The band gaps of crystals that contain oxygen from calculations

In this section we compare 16 crystals that contain oxygen. With RPBE in SIESTA 5.4.2, we calculate their band gaps, which the table lists. For the geometry, we rely on a prior relaxation with r2SCAN. We obtain the mean atomic mass from the formula, not from the calculations.

```
crystal      structure  band gap (eV)  mean atomic mass (u)
Ag5SnPbO6         P312          0.000                 73.94
VPb2Se2ClO8       P2_1          1.431                 56.19
SiGeO4              C2          4.589                 27.45
ScTaO4            P2/c          4.080                 48.32
Mg3FeSi2O8      Pmc2_1          0.451                 22.35
TiSi3O8          I-42d          4.160                 21.68
ZrHf2SnO8          R3m          2.918                 57.91
MgZnO2            C2/m          2.491                 30.42
AgNbO3            R-3c          0.328                 49.75
Sr3Hf2O7        I4/mmm          3.724                 60.99
La4Y2O9           C2/m          3.963                 58.50
HfO2            P2_1/c          4.096                 70.16
Sr3Ti2O7        I4/mmm          1.942                 39.22
NbAg2AsO6          R32          0.212                 47.96
Sr3Sn2O7        I4/mmm          2.191                 51.02
NaCuO           I4/mmm          1.356                 34.18
```

The mean atomic mass does not follow the band gap in any clear way here. The 3 crystals that contain silver have a mean band gap of 0.180 eV, while the others average 2.876 eV. Of all the crystals here, SiGeO4 shows the largest band gap, at 4.589 eV, while Ag5SnPbO6 shows the smallest band gap, at 0.000 eV.

Band gaps calculated with RPBE are usually smaller than measured ones.